We compute the elastic constant C11 and elastic constant C33 of 7 crystals of four elements with PET-MAD-S 1.6, using UPET, and collect the results in the table below. We obtain the mean atomic mass from the chemical formula, not from the calculations.

| crystal | structure | C11 (GPa) | mean atomic mass (u) | C33 (GPa) |
|---|---|---|---|---|
| AlB5P5N | P31m | 339.3 | 20.8 | 439 |
| Sc2TaVO8 | I-4 | 264.6 | 37.5 | 237 |
| Tl2CuAgTe4 | I-4 | 52.7 | 136.3 | 52 |
| Ba2ZrSnO6 | P4/mmm | 301.8 | 58.1 | 311 |
| Pb5Te2Se2S | R3m | 74.0 | 148.1 | 62 |
| BaSrMg4P4 | P-3m1 | 106.1 | 44.6 | 103 |
| Sc2Ga2InN5 | R-3m | 404.8 | 41.4 | 447 |

Sc2Ga2InN5 has the highest elastic constant C11 in the table (404.8 GPa), and Tl2CuAgTe4 has the lowest elastic constant C11 (52.7 GPa). The elastic constant C33 and the elastic constant C11 put the crystals in identical order.

These calculations do not show whether all of these crystals can be made, and some of them exist only on paper.